Table of effective electron mass and band gap for crystals of space group P-1

In VASP 6.6.1, we ran r2SCAN+rVV10 calculations on 8 crystals of space group P-1. The table holds the resulting effective electron mass and band gap. Before these calculations, the structures had been relaxed with another method, r2SCAN+D3(BJ).

| crystal | electron mass (mₑ) | band gap (eV) |
|---|---|---|
| Hf4TiSnS12 | 0.7 | 0.58 |
| ZrHf3Se8 | 0.5 | 0.72 |
| NiH12C12N2Cl4 | 1.0 | 0.75 |
| PtH12C12N2Cl4 | 0.9 | 1.08 |
| C8NCl4 | 3.7 | 1.24 |
| PdH12C12N2Cl4 | 1.0 | 1.35 |
| H4C8N | 2.2 | 1.52 |
| Ga2Ge4O11 | 0.4 | 2.58 |

Of all crystals in the table, C8NCl4 has the largest effective electron mass (3.7 mₑ), and Ga2Ge4O11 has the smallest effective electron mass (0.4 mₑ). In this table, the effective electron mass and the band gap show no clear relation. Averaged over the 5 crystals that contain carbon, the effective electron mass comes to 1.8 mₑ. The other crystals average 0.5 mₑ.